# Density of states near the Fermi level and maximum shift of a host atom across point defects in crystals that contain carbon

The table lists 17 point defects in crystals that contain carbon with their density of states near the Fermi level and maximum shift of a host atom. All values come from GFN1-xTB calculations run in tblite.

| crystal | crystal structure | defect | DOS within 0.4 eV of the Fermi level (states/eV per atom) | max. shift of a host atom (Å) |
|---|---|---|---|---|
| NbSi3C4 | P3m1 | C vacancy (site 1 of 4), cell of 31 atoms | 0.56 | 0.05 |
| Si4Ge3C | P-43m | C interstitial, cell of 33 atoms | 0.32 | 0.73 |
| Si4Ge4SnC | Cm | Ge vacancy (site 1 of 4), cell of 29 atoms | 0.27 | 0.89 |
| Si3Ge3SnC | P3m1 | Ge-on-Sn antisite, cell of 32 atoms | 0.25 | 0.25 |
| TaSi3C4 | P3m1 | C vacancy (site 1 of 4), cell of 31 atoms | 0.25 | 0.31 |
| Si6Ge5C | P3m1 | Si vacancy (site 6 of 6), cell of 35 atoms | 0.23 | 0.26 |
| Si5GeSnC5 | P3m1 | Si vacancy (site 3 of 5), cell of 35 atoms | 0.23 | 0.42 |
| Si3Ge4C | P3m1 | Si vacancy (site 1 of 3), cell of 31 atoms | 0.21 | 0.21 |
| LiC6 | P6/mmm | Li vacancy, cell of 41 atoms | 0.18 | 0.02 |
| SiGe4C | P3m1 | Si-on-Ge antisite (site 3 of 4), cell of 24 atoms | 0.15 | 0.04 |
| Si4Ge2SnC3 | P3m1 | Sn-on-Si antisite (site 3 of 4), cell of 30 atoms | 0.15 | 0.46 |
| Ge3C | P3m1 | H interstitial, cell of 37 atoms | 0.14 | 0.74 |
| Si3GeSnC3 | P3m1 | C vacancy (site 1 of 3), cell of 31 atoms | 0.14 | 1.24 |
| Si3Ge2SnC2 | P3m1 | Si-on-Ge antisite (3-fold site), cell of 32 atoms | 0.11 | 0.11 |
| Si3Ge5C4 | Pm | Si-on-C antisite (site 3 of 4), cell of 24 atoms | 0.08 | 0.41 |
| Si4GeSnC4 | R3m | Si vacancy (site 3 of 4), cell of 29 atoms | 0.07 | 2.95 |
| Si2GeC | P-4m2 | C-on-Ge antisite, cell of 32 atoms | 0.06 | 0.35 |

Put the maximum shift of a host atom next to the density of states near the Fermi level. No clear pattern shows up in this set.